### Computed surface energy, mean nearest-neighbour distance and minimum direct gap of films with (001) faces

For 13 films with (001) faces, the table gives the surface energy, mean nearest-neighbour distance and minimum direct gap. The values come from calculations with PBE, carried out in Quantum ESPRESSO.

\begin{tabular}{lrrrrr}
\hline
crystal & crystal structure & film & surface energy (J/m²) & mean nearest-neighbour distance (Å) & minimum direct gap (eV) \\
\hline
SnF2(001) & P4\_12\_12 & 8.5 Å & 0.0 & 2.1091 & 4.4 \\
CsClO4(001) & F-43m & 8.1 Å & 0.1 & 1.7835 & 5.4 \\
Ba2TiO4(001) & I4/mmm & 13.5 Å & 0.3 & 2.2161 & 2.0 \\
SrO(001) & rock salt & 7.8 Å & 0.5 & 2.5382 & 2.3 \\
ScNbO4(001) & I4\_1/a & 8.0 Å & 0.6 & 1.9136 & 3.4 \\
TiO2(001) & P4\_2/mnm & 5.9 Å & 0.9 & 1.7977 & 2.7 \\
ZrO2(001) & I4\_1/amd & 16.2 Å & 1.1 & 2.0835 & 3.2 \\
ScTaO4(001) & P2/c & 5.2 Å & 1.1 & 1.9068 & 3.0 \\
LuN(001) & rock salt & 4.7 Å & 1.1 & 2.2079 & 0.8 \\
OsS2(001) & Pa-3 & 5.7 Å & 1.3 & 2.2845 & 0.5 \\
ZrHfO4(001) & P2\_1/c & 8.1 Å & 1.4 & 2.0260 & 3.3 \\
Sc2InN3(001) & Immm & 9.7 Å & 2.4 & 2.1509 & 0.8 \\
Sc2AlN3(001) & Immm & 18.5 Å & 2.6 & 2.1078 & 0.8 \\
\hline
\end{tabular}

The minimum direct gap ranges from 0.5 eV for OsS2(001) to 5.4 eV for CsClO4(001). The minimum direct gap and the mean nearest-neighbour distance broadly run in opposite directions. One exception is SnF2(001). Its minimum direct gap of 4.4 eV exceeds the 2.7 eV of TiO2(001), but its mean nearest-neighbour distance (2.1091 Å) is larger than that of TiO2(001) (1.7977 Å). Averaged over the 3 crystals that contain nitrogen, the minimum direct gap is 0.8 eV. For the remaining crystals the mean is 3.0 eV.